This section reports the effective hole mass, lattice parameter a, density and effective electron mass of 7 crystals with the spinel structure that contain sulfur. The values were calculated with VASP, using PBE.

```
crystal  hole mass (mₑ)   a (Å)  density (g/cm³)  electron mass (mₑ)
CaAl2S4             1.8  10.604              2.5                0.52
Lu2CdS4             0.5  11.113              5.7                0.22
Lu2ZnS4             0.5  10.839              5.7                0.22
ZnIn2S4             1.0  10.743              4.5                0.11
In2CdS4             1.0  11.021              4.7                0.11
Lu2HgS4             0.2  11.146              6.5                0.09
In2HgS4             0.9  11.056              5.5                0.05
```

In general, the lattice parameter a is larger where the density is higher. This does not hold for Lu2ZnS4 compared with In2HgS4. With a higher density, 5.7 g/cm³ versus 5.5 g/cm³, Lu2ZnS4 nonetheless has a smaller lattice parameter a, 10.839 Å versus 11.056 Å. The lattice parameters a range from 10.604 Å for CaAl2S4 to 11.146 Å for Lu2HgS4. The 3 crystals that contain lutetium have a mean lattice parameter a of 11.033 Å, against 10.856 Å for the rest.

A slight overestimate of the volume is usual for PBE, and the densities are correspondingly slightly too low.